## Calculated band gap, density and volume per atom for crystals that contain oxygen

Band gap, density and volume per atom were calculated for 11 crystals that contain oxygen with RPBE in SIESTA and are collected below. The mean atomic mass column comes from the formula, not from the calculations.

| crystal | structure | band gap (eV) | density (g/cm³) | mean atomic mass (u) | volume per atom (Å³) |
|---|---|---|---|---|---|
| AlGaO3 | R32 | 3.482 | 4.978 | 28.9 | 9.654 |
| Mg3ZnO4 | C2/c | 2.976 | 4.128 | 25.3 | 10.172 |
| TiGe3O8 | Cmmm | 0.244 | 4.941 | 32.8 | 11.027 |
| HfTiO4 | Pc | 2.813 | 7.106 | 48.4 | 11.308 |
| ZrHfO4 | P4/nbm | 3.804 | 8.003 | 55.6 | 11.540 |
| TiTaO4 | Cmmm | 0.000 | 6.954 | 48.8 | 11.654 |
| LiLaTi2O6 | I-42m | 2.010 | 4.771 | 33.8 | 11.748 |
| TaVO5 | Pmn2_1 | 1.714 | 5.423 | 44.6 | 13.644 |
| SrSnO3 | I4/mcm | 1.160 | 5.896 | 50.9 | 14.326 |
| SnSiO4 | C222_1 | 2.667 | 3.419 | 35.1 | 17.061 |
| ZrSiO4 | P321 | 4.809 | 2.396 | 30.6 | 21.174 |

ZrHfO4 has the highest density in the table, 8.003 g/cm³. ZrSiO4 has the lowest, 2.396 g/cm³. Crystals with a higher density mostly have a higher mean atomic mass as well. AlGaO3 and SnSiO4 go against the trend. Density: 4.978 g/cm³ and 3.419 g/cm³. Mean atomic mass: 28.9 u and 35.1 u, so the mean atomic mass of AlGaO3 is lower. Density of SnSiO4 is below that of AlGaO3 while its atoms are heavier. Explanation: more volume per atom, 17.061 Å³ for SnSiO4 and 9.654 Å³ for AlGaO3.